We computed the distance to the site's neighbours, density of states near the Fermi level and change in volume per atom of 9 point defects in crystals that contain lead with PBE in the unnamed plane-wave code. The values are listed below.

```
crystal    crystal structure                      defect  mean distance to neighbours (Å)  DOS within 0.4 eV of the Fermi level (states/eV per atom)  change in volume (%)
TaPbS2              P6_3/mmc                      25% Ga                            2.785                                                       0.35                -2.177
Si5Sn2Pb                  Cm  In-doped, cell of 32 atoms                            2.639                                                       0.15                -0.684
NbPb2                 P6_222                    11.1% Mo                            3.149                                                       0.64                -0.445
GePb3C2                 P3m1                     5.56% B                            2.395                                                       0.25                -0.166
Ti2CdPb                 Pmmm  Mg-doped, cell of 32 atoms                            3.017                                                       0.93                -0.034
K2SiPbTe4               C2/m                      25% Al                            2.869                                                       0.48                 0.098
SiGe2Pb               Pmn2_1                    12.5% Bi                            2.805                                                       0.19                 0.679
ZnPb               CsCl type  Cd-doped, cell of 32 atoms                            3.263                                                       0.47                 1.014
Si4Ge4PbC               Imm2                    12.5% Sb                            2.609                                                       0.20                 4.737
```

In most cases, a larger distance to the site's neighbours goes together with a higher density of states near the Fermi level. The trend does not hold for In-doped Si5Sn2Pb and GePb3C2 with 5.56% B. Although In-doped Si5Sn2Pb has the larger distance to the site's neighbours of the two (2.639 Å against 2.395 Å), its density of states near the Fermi level is lower than that of GePb3C2 with 5.56% B (0.15 states/eV per atom against 0.25 states/eV per atom). The 3 crystals that contain germanium have a mean density of states near the Fermi level of 0.21 states/eV per atom, compared with 0.50 states/eV per atom for the remaining crystals.